Calculated band gap and ionisation energy for films with (11-20) faces

Values of band gap and ionisation energy were calculated for 10 films with (11-20) faces using PBE in GPAW and are tabulated here.

| crystal | crystal structure | film | band gap (eV) | ionisation energy (eV) |
|---|---|---|---|---|
| AlN(11-20) | wurtzite | 9.4 Å | 2.96 | 5.82 |
| LiGaSe2(11-20) | R3m | 12.2 Å | 0.93 | 5.56 |
| Al2AsP(11-20) | R3m | 11.9 Å | 1.12 | 5.48 |
| HgZnTe2(11-20) | P3m1 | 4.5 Å | 2.03 | 5.47 |
| Zn2CdTe3(11-20) | P3m1 | 4.5 Å | 2.15 | 5.44 |
| LiCuHBr(11-20) | R3m | 3.8 Å | 2.93 | 5.27 |
| GaInAsP(11-20) | R3m | 4.1 Å | 1.80 | 5.25 |
| CsRbI2(11-20) | R-3m | 10.8 Å | 3.43 | 5.22 |
| AlGaInAs3(11-20) | P3m1 | 6.2 Å | 0.47 | 5.02 |
| SiGeSn2(11-20) | R3m | 6.5 Å, H-capped | 1.21 | 4.64 |

AlN(11-20) shows the highest ionisation energy in the table (5.82 eV). The lowest ionisation energy belongs to SiGeSn2(11-20) (4.64 eV). Sorting by band gap does not produce any recognizable order in the ionisation energy.